**Results for films with (010) faces: electron affinity, band gap and ionisation energy**

The table below lists the electron affinity, band gap and ionisation energy of 9 films with (010) faces, all of which were calculated with r2SCAN in VASP. The geometries entering these calculations come from an earlier relaxation with PBE.

\begin{tabular}{lrrrrr}
\hline
crystal & crystal structure & film & electron affinity (eV) & band gap (eV) & ionisation energy (eV) \\
\hline
ZrHfO4(010) & P2\_1/m & 7.2 Å & 2.2 & 4.1 & 6.233 \\
Al2GaP3(010) & Imm2 & 17.5 Å & 4.3 & 1.5 & 5.800 \\
AlGaInP3(010) & Imm2 & 4.0 Å & 3.8 & 2.0 & 5.749 \\
Pb2O3(010) & P2\_1/c & 8.6 Å & 4.3 & 1.2 & 5.545 \\
SnS(010) & Pnma & 6.0 Å & 4.3 & 1.0 & 5.317 \\
TaNbAsP(010) & Imm2 & 3.4 Å & 4.8 & 0.2 & 4.988 \\
TaPO(010) & P2\_1/c & 5.7 Å & 4.7 & 0.2 & 4.962 \\
Zr2HfO6(010) & – & 8 Å, Hf at the surface & 1.6 & 2.5 & 4.020 \\
HfO2(010) & P2\_1/c & 7.8 Å & 1.6 & 2.3 & 3.918 \\
\hline
\end{tabular}

If we group together the 3 crystals that contain hafnium, their mean band gap comes to 3.0 eV, while the other crystals average 1.0 eV. Looking across the table, the band gap and the electron affinity mostly move in opposite directions, so that a larger band gap usually comes with a smaller electron affinity. The comparison between ZrHfO4(010) and HfO2(010) runs the other way. Although the band gap of ZrHfO4(010) is larger, at 4.1 eV against 2.3 eV, its electron affinity is larger, at 2.2 eV against 1.6 eV.